**Poisson's ratio and lattice parameter a for a set of crystals of space group Fm-3m that contain oxygen**

Here are 10 crystals of space group Fm-3m that contain oxygen with their Poisson's ratio and lattice parameter a. None of these numbers were measured. They come from PBEsol calculations run in the unnamed code.

| crystal | Poisson's ratio | a (Å) |
|---|---|---|
| Ba2TaRuO6 | 0.2805 | 8.0461 |
| Sr2LiReO6 | 0.2619 | 7.8082 |
| Ba2LiReO6 | 0.2795 | 8.0552 |
| Ba2GaOsO6 | 0.2814 | 7.9611 |
| Ca2LiReO6 | 0.2731 | 7.6346 |
| TaAlPb2O6 | 0.2788 | 7.8275 |
| BaSrGe2O6 | 0.2112 | 7.7180 |
| Ba2TaGaO6 | 0.2718 | 8.0289 |
| K2TaVO6 | 0.2544 | 7.7613 |
| Ba2InOsO6 | 0.2819 | 8.1958 |

The Poisson's ratio and the lattice parameter a tend to rise together. Where the Poisson's ratio is higher, the lattice parameter a is usually larger too. Not every crystal fits. Ba2GaOsO6 has a higher Poisson's ratio than Ba2LiReO6, 0.2814 against 0.2795. Yet its lattice parameter a is smaller, 7.9611 Å against 8.0552 Å. Group the crystals by whether they contain barium. The 6 that do have a mean lattice parameter a of 8.0008 Å. The others have 7.7579 Å.